### Static permittivity, refractive index and volume per atom of crystals of space group C2/m

Below are the static permittivity, refractive index and volume per atom of 6 crystals of space group C2/m. All values come from PBEsol calculations run in the unnamed code.

| crystal | static relative permittivity | long-wavelength refractive index | volume per atom (Å³) |
|---|---|---|---|
| MgZn4O5 | 22.3 | 2.217 | 9.63 |
| Sc2Ga2InN5 | 73.1 | 3.032 | 10.79 |
| MgC2 | 12.7 | 2.167 | 11.88 |
| Sc3Ga2InN6 | 54.6 | 3.012 | 10.82 |
| Al2Ga2SiO8 | 10.1 | 1.850 | 10.16 |
| LaCS | 17.0 | 2.670 | 21.20 |

Within this table, the volume per atom does not follow the refractive index in any clear way. The volume per atom is largest for LaCS (21.20 Å³) and smallest for MgZn4O5 (9.63 Å³).